The table below gives the maximum gap near the Fermi level, maximum atomic spin moment, change in volume per atom and distance to the site's neighbours for 10 point defects in crystals that contain rubidium. All numbers come from r2SCAN calculations run in the unnamed plane-wave code.

```
crystal      crystal structure                                                               defect  max. gap near the Fermi level (eV)  max. spin moment of an atom (μB)  change in volume (%)  mean distance to neighbours (Å)
Cs2RbF3                   Fmmm  Se-doped, −1.2% biaxial strain in the (110) plane, cell of 30 atoms                               3.488                              0.72                  2.48                           3.2918
Rb2SnCl6                 Fm-3m                                           Al-doped, cell of 36 atoms                               2.958                              0.11                 -1.76                           2.3185
Rb3As5O9                  P31m                                           Si-doped, cell of 34 atoms                               2.333                              0.09                 -2.56                           1.6412
RbLaS2                    R-3m                                           As-doped, cell of 28 atoms                               1.575                              0.51                  1.17                           3.0569
Rb3Cr2Cl9             P6_3/mmc                                           Se-doped, cell of 28 atoms                               1.266                              2.65                  1.04                           2.4525
Rb2MnS2                   Ibam                                           Bi-doped, cell of 30 atoms                               0.893                              4.23                  3.91                           2.8359
Rb2MnCl6                 Fm-3m                                            O-doped, cell of 36 atoms                               0.876                              3.01                 -0.70                           1.6386
Rb4Ni3Pd3S8                 C2                                           Cr-doped, cell of 36 atoms                               0.718                              3.22                  1.18                           2.3741
RbCa2AsSe                I-4m2                                            P-doped, cell of 25 atoms                               0.501                              0.46                  0.07                           2.7665
Rb5CuSe3                 P-62m                                           Sb-doped, cell of 27 atoms                               0.366                              0.17                  2.70                           2.5016
```

The change in volume per atom ranges from -2.56 % for Si-doped Rb3As5O9 to 3.91 % for Bi-doped Rb2MnS2. The columns for change in volume per atom and distance to the site's neighbours show a trend. The distance to the site's neighbours mostly increases as the change in volume per atom increases. Comparing Cr-doped Rb4Ni3Pd3S8 and P-doped RbCa2AsSe shows an exception. The change in volume per atom is larger for Cr-doped Rb4Ni3Pd3S8 (1.18 %) than for P-doped RbCa2AsSe (0.07 %). The distance to the site's neighbours, however, is smaller for Cr-doped Rb4Ni3Pd3S8 (2.3741 Å) than for P-doped RbCa2AsSe (2.7665 Å). As-doped RbLaS2 has a change in volume per atom of 1.17 %, and Cr-doped Rb4Ni3Pd3S8 has 1.18 %. These are nearly the same. Their values of distance to the site's neighbours, 3.0569 Å and 2.3741 Å, are clearly different.